# Calculated maximum zone-centre phonon frequency without LO shift and elastic constant C13 for crystals of space group P4/mmm

All values in the table come from LDA calculations in CP2K, and they cover the maximum zone-centre phonon frequency without LO shift and elastic constant C13 of 10 crystals of space group P4/mmm.

| crystal | max. phonon at Γ, no LO shift (cm⁻¹) | C13 (GPa) |
|---|---|---|
| ScGaN2 | 568.20 | 143.4 |
| YScP2 | 348.46 | 31.2 |
| GeSnS2 | 177.11 | 14.4 |
| GaInSe2 | 168.51 | 42.0 |
| Zn2Sn2TeSe3 | 154.24 | 27.2 |
| Ge2SeS | 136.47 | 7.3 |
| ZnSnTeSe | 130.48 | 27.7 |
| SnPb3Te3Se | 120.30 | 6.3 |
| In2TeSe | 105.63 | 27.8 |
| Ge2TeSe | 101.77 | 1.2 |

Broadly speaking, a crystal with a higher maximum zone-centre phonon frequency without LO shift also has a higher elastic constant C13, but the pattern is not strict. GeSnS2 doesn't follow this. Its maximum zone-centre phonon frequency without LO shift is higher than that of In2TeSe (177.11 cm⁻¹ against 105.63 cm⁻¹), yet its elastic constant C13, 14.4 GPa, is lower than the 27.8 GPa of In2TeSe. On average, the elastic constant C13 is 19.9 GPa for the 7 crystals that contain selenium and 63.0 GPa for the others.